**Heat capacity at 300 K, c-axis lattice thermal conductivity at 300 K and elastic constant C11 of crystals of space group I-4m2 that contain arsenic from calculation**

Using UPET with PET-OMAD-S, we calculated the heat capacity at 300 K, c-axis lattice thermal conductivity at 300 K and elastic constant C11 of 10 crystals of space group I-4m2 that contain arsenic, and the results are collected in the table.

```
crystal,isobaric heat capacity at 300 K (J/(K·mol of atoms)),c-axis lattice thermal conductivity at 300 K (W/(m K)),C11 (GPa)
AlIn2As3,23,9.8,100.64
Al3As2N,21,11.2,168.92
Al2InSbAs2,23,13.7,103.00
Al2InAsP2,22,16.2,127.08
AlGa2AsP2,22,18.9,139.58
AlGa2As3,23,22.5,121.14
Al2GaAs3,23,26.9,122.58
Al3As2P,22,33.5,130.17
B3AsN2,13,53.7,475.80
AlB2AsP2,18,65.7,222.67
```

Sorting by heat capacity at 300 K shows a tendency: the higher the heat capacity at 300 K, the lower the elastic constant C11, with some departures. Values of elastic constant C11 range from 100.64 GPa for AlIn2As3 up to 475.80 GPa for B3AsN2.

Some of these crystals exist only on paper. Calculations of this kind cannot show whether all of them can be made.